Calculated longitudinal speed of sound, formation energy, band gap and Young's modulus for crystals of four elements

The table below lists the longitudinal speed of sound, formation energy, band gap and Young's modulus of 15 crystals of four elements, all calculated with PBEsol in the unnamed code.

```
crystal	structure	longitudinal speed of sound (km/s)	formation energy (eV/atom)	band gap (eV)	Young's modulus (GPa)
Ba6AlGaO10	I-42m	4.554	-2.512	0.0	93
CdPbAsP	Cc	3.584	0.094	0.0	57
Ti2NbCN2	I4/mmm	9.523	-1.447	0.0	503
Sr4MnCuO6	C2/m	5.415	-2.302	0.0	125
HfNbV2N4	P-6m2	7.815	-1.309	0.0	465
ZnHg3Te2S2	Cm	3.167	-0.236	0.0	45
MgSnAsP	R3m	4.426	-0.250	0.0	53
ZrTaNb2N4	P3m1	7.717	-1.439	0.0	499
AlGaInAs3	Cm	4.772	-0.308	0.5	90
Cs2GePbCl6	Fm-3m	3.332	-1.482	1.2	32
Mg3ZnCd2Te6	P31m	3.466	-0.600	1.3	36
Mg2Zn2CdSe5	I-4m2	4.187	-0.854	1.4	51
HfTiPb2N4	Pmc2_1	3.849	-0.684	1.9	92
Sr2HfTiO6	Amm2	6.212	-3.305	2.8	190
NaH3SO5	Cc	4.460	-1.456	5.6	33
```

Young's modulus and longitudinal speed of sound broadly move in the same direction in this set: a higher Young's modulus tends to come with a higher longitudinal speed of sound. CdPbAsP and NaH3SO5 go against the trend. The Young's modulus is higher for CdPbAsP (57 GPa versus 33 GPa), but the longitudinal speed of sound of CdPbAsP (3.584 km/s) is lower than that of NaH3SO5 (4.460 km/s).